Below are minimum direct gap and effective electron mass of 9 crystals that contain oxygen. We calculated them with VASP at the LAK level.

| crystal | minimum direct gap (eV) | electron mass (mₑ) |
|---|---|---|
| HfGe2SnO8 (Cmm2) | 2.64 | 0.3 |
| Y2SeO2 (P-3m1) | 3.14 | 0.7 |
| SrTi2PbO6 (P-6m2) | 2.18 | 1.0 |
| Ti2SiGeO8 (C2/m) | 1.70 | 0.8 |
| TeO2 (P4_12_12) | 3.62 | 1.0 |
| Hf3GeO8 (Cmmm) | 2.02 | 0.5 |
| ZrHfPb2O6 (Pmm2) | 3.06 | 0.3 |
| HfTi2SiO8 (Pmmm) | 1.77 | 1.1 |
| KHf2BiO6 (I-42m) | 2.91 | 0.5 |

The largest minimum direct gap in the table belongs to TeO2, at 3.62 eV. The smallest belongs to Ti2SiGeO8, at 1.70 eV. Knowing the effective electron mass tells little about the minimum direct gap here. Averaged over the 3 crystals that contain titanium, the minimum direct gap is 1.88 eV. For the rest it is 2.90 eV.

Whether each of these crystals can be made is an open question here. These calculations do not answer it. Some have never been made.